Here we have 11 films with (100) faces. Their mean nearest-neighbour distance and surface energy were computed with PET-OMat-S, using UPET 0.3.1.

\begin{tabular}{lrrrr}
\hline
crystal & crystal structure & film & mean nearest-neighbour distance (Å) & surface energy (J/m²) \\
\hline
Zn4BeSe5(100) & I-4m2 & 5.9 Å & 2.3695 & 0.352 \\
NiIr2Si6(100) & I4/mmm & 7.9 Å & 2.3715 & 1.276 \\
Ga3AsP2(100) & Cmc2\_1 & 11.6 Å & 2.3747 & 0.626 \\
TaVP2(100) & Imm2 & 4.9 Å & 2.3941 & 2.534 \\
LiMnAs(100) & P4/nmm & 3.8 Å & 2.4290 & 0.710 \\
Pt2Si(100) & I4/mmm & 7.9 Å & 2.4548 & 1.451 \\
AlGa(100) & Aem2 & 13.7 Å & 2.5181 & 0.614 \\
YRh2Ge2(100) & I4/mmm & 6.1 Å & 2.5574 & 1.522 \\
Ga5Mo2(100) & P4/mbm & 9.1 Å & 2.6284 & 1.315 \\
TiGaSb(100) & Fdd2 & 7.9 Å & 2.7018 & 1.087 \\
CsPbBr3(100) & I4/mcm & 16.6 Å & 3.0843 & 0.091 \\
\hline
\end{tabular}

In this table, the surface energy and the mean nearest-neighbour distance show no clear relation to each other. The highest surface energy in the table belongs to TaVP2(100) (2.534 J/m²), the lowest to CsPbBr3(100) (0.091 J/m²).